Calculated values of Poisson's ratio, elastic constant C11, Debye temperature and maximum zone-centre phonon frequency without LO shift for 12 crystals of space group I4/mmm are collected in the table. The calculations used PET-OMat-S in UPET 0.3.1.

```
crystal     Poisson's ratio  C11 (GPa)  elastic Debye temperature (K)  max. phonon at Γ, no LO shift (cm⁻¹)
Al7CuRu8              0.289     346.68                         480.29                                342.09
LiHf2                 0.222     132.88                         206.19                                359.11
CdPb2Te2Se            0.263      51.38                         167.92                                156.14
Co2Cu                 0.311     289.51                         429.00                                262.54
Nb3V2N5               0.303     440.59                         638.48                                559.18
InNi3                 0.349     204.82                         338.39                                251.22
TaW5Mo2               0.311     458.25                         349.92                                250.00
Zr2TaN3               0.319     414.81                         494.31                                531.18
Ti2TaW5               0.398     295.07                         237.37                                270.41
HgPb2Te2Se            0.277      44.15                         150.80                                162.43
Zr3CN2                0.235     427.50                         659.62                                541.14
AgW4                  0.344     319.70                         276.14                                205.38
```

A tendency is clear: where the Debye temperature is higher, the maximum zone-centre phonon frequency without LO shift is mostly higher too. Against the trend, the maximum zone-centre phonon frequency without LO shift of TaW5Mo2 (250.00 cm⁻¹) is lower than that of LiHf2 (359.11 cm⁻¹), even though the Debye temperature of TaW5Mo2 is higher, 349.92 K against 206.19 K. Likewise, InNi3 has a higher Debye temperature than Ti2TaW5 (338.39 K vs. 237.37 K), and still the maximum zone-centre phonon frequency without LO shift of InNi3, 251.22 cm⁻¹, is lower than that of Ti2TaW5, 270.41 cm⁻¹. Of the crystals in the table, Nb3V2N5 has the highest maximum zone-centre phonon frequency without LO shift, 559.18 cm⁻¹, and CdPb2Te2Se the lowest maximum zone-centre phonon frequency without LO shift, 156.14 cm⁻¹. On average, the maximum zone-centre phonon frequency without LO shift is 543.83 cm⁻¹ for the 3 crystals that contain nitrogen and 251.04 cm⁻¹ for the others.